Point defects in crystals that contain silicon, calculated distance to the site's neighbours and change in volume per atom

This table holds calculated distance to the site's neighbours and change in volume per atom of 15 point defects in crystals that contain silicon. Method: PET-OMat-S, program: UPET.

| crystal | crystal structure | defect | mean distance to neighbours (Å) | change in volume (%) |
|---|---|---|---|---|
| NiSi2 | fluorite | Au-doped, cell of 24 atoms | 2.5267 | 4.21 |
| SiGe7 | C2/m | 7.14% Sb | 2.6789 | 3.81 |
| SiGe | P-6m2 | Sb-doped, cell of 32 atoms | 2.6109 | 2.00 |
| WSi2 | I4/mmm | 25% Ni, −3.6% biaxial strain in the (001) plane | 2.6092 | 1.99 |
| Co8Si7Ge | R3 | 6.25% Ru | 2.6025 | 1.46 |
| NbMnSi | P-62m | 16.7% Ga | 2.5267 | 1.38 |
| SiGe2 | Cmcm | As-doped, cell of 24 atoms | 2.5135 | 1.13 |
| SiGe4 | I-4m2 | 12.5% Al | 2.5197 | 1.06 |
| Si5Ge7 | C2 | 10% Ga | 2.4426 | 0.88 |
| Mg2HfSiAs4 | I-4 | Ga-doped, cell of 32 atoms | 2.4860 | 0.86 |
| SnSiO4 | P2 | Sb-doped, cell of 36 atoms | 1.9399 | 0.41 |
| Si | diamond | As-doped, cell of 54 atoms | 2.4466 | 0.12 |
| SiGe6C | P3m1 | Mn-doped, cell of 32 atoms | 2.3570 | -0.25 |
| Si3Ge | P-4m2 | Co-doped, cell of 32 atoms | 2.2341 | -0.86 |
| Si3N4 | I-43d | B-doped, cell of 28 atoms | 1.6156 | -2.35 |

Where the distance to the site's neighbours is larger, the change in volume per atom is usually larger too. The trend fails for WSi2 with 25% Ni against Au-doped NiSi2. Distance to the site's neighbours: 2.6092 Å and 2.5267 Å. Change in volume per atom: 1.99 % and 4.21 %. So WSi2 with 25% Ni has the larger distance to the site's neighbours, yet its change in volume per atom is smaller. Mn-doped SiGe6C is also an exception. Its distance to the site's neighbours is larger than that of Sb-doped SnSiO4 (2.3570 Å against 1.9399 Å), yet its change in volume per atom is smaller (-0.25 % against 0.41 %).